Results for films that contain oxygen: electron affinity, band gap and ionisation energy

Calculations with PBE+U in VASP 6.6.1 provided the electron affinity, band gap and ionisation energy of 6 films that contain oxygen, which are listed in the table below. Before these calculations, all structures were relaxed with PBEsol.

| crystal | crystal structure | film | electron affinity (eV) | band gap (eV) | ionisation energy (eV) |
|---|---|---|---|---|---|
| Mg2ZnO3(11-20) | P-3m1 | 9.0 Å | 3.21 | 1.7 | 4.86 |
| TiO2(001) | rutile | 4.4 Å | 3.44 | 1.9 | 5.30 |
| ZnCdO2(100) | Pmn2_1 | 10.2 Å | 4.98 | 1.0 | 5.98 |
| ZnO(10-10) | wurtzite | 8.4 Å | 4.63 | 1.6 | 6.19 |
| V2O5(010) | Pmmn | 11.6 Å | 4.92 | 1.7 | 6.58 |
| ZnSnO3(001) | C2/m | 17.6 Å | 6.23 | 1.6 | 7.80 |

For most pairs of crystals, the one with the higher ionisation energy also has the larger electron affinity. The comparison of ZnO(10-10) with ZnCdO2(100) departs from the trend: the ionisation energy is 6.19 eV for ZnO(10-10) and 5.98 eV for ZnCdO2(100), but the electron affinity is 4.63 eV and 4.98 eV, so ZnO(10-10) has the smaller value. The largest electron affinity in the table belongs to ZnSnO3(001) (6.23 eV), the smallest to Mg2ZnO3(11-20) (3.21 eV).